Crystals of space group P-3m1 and their formation energy and Fermi velocity

The table lists the formation energy and Fermi velocity of 12 crystals of space group P-3m1, calculated with PBEsol in Quantum ESPRESSO 7.5. The calculations do not provide the mean atomic mass. It is obtained from the formula of each crystal.

```
crystal  formation energy (eV/atom)  mean Fermi velocity (×10⁵ m/s)  mean atomic mass (u)
Ti2NCl                      -1.4306                            1.99                  36.3
NiPt                         0.0543                            2.35                 126.9
VMnAs2                      -0.3560                            2.69                  63.9
TiCrSe2                     -0.7178                            2.79                  64.5
PdPtS2                      -0.1780                            3.92                  91.4
ZrWN2                       -0.9917                            3.97                  75.8
ZnCoTe2                     -0.0461                            4.40                  94.9
CrPtTe2                     -0.0386                            4.89                 125.6
ZnNiTe2                     -0.0947                            6.12                  94.8
CuAuSb2                     -0.0295                            8.14                 126.0
Al3Cu                       -0.0318                           10.02                  36.1
InAg3                        0.0294                           10.80                 109.6
```

Of all crystals listed, NiPt has the highest formation energy (0.0543 eV/atom), while Ti2NCl has the lowest formation energy (-1.4306 eV/atom). The mean atomic mass mostly increases with the formation energy, so a higher formation energy usually means a higher mean atomic mass.

A departure from this pattern appears for Al3Cu and PdPtS2. The formation energy is higher for Al3Cu (-0.0318 eV/atom) than for PdPtS2 (-0.1780 eV/atom), yet the mean atomic mass is lower for Al3Cu (36.1 u) than for PdPtS2 (91.4 u). The comparison of VMnAs2 with ZrWN2 also departs from the tendency. The formation energy is -0.3560 eV/atom for VMnAs2 and -0.9917 eV/atom for ZrWN2, so it is higher for VMnAs2. The mean atomic mass of VMnAs2, 63.9 u, is nonetheless lower than the 75.8 u obtained for ZrWN2.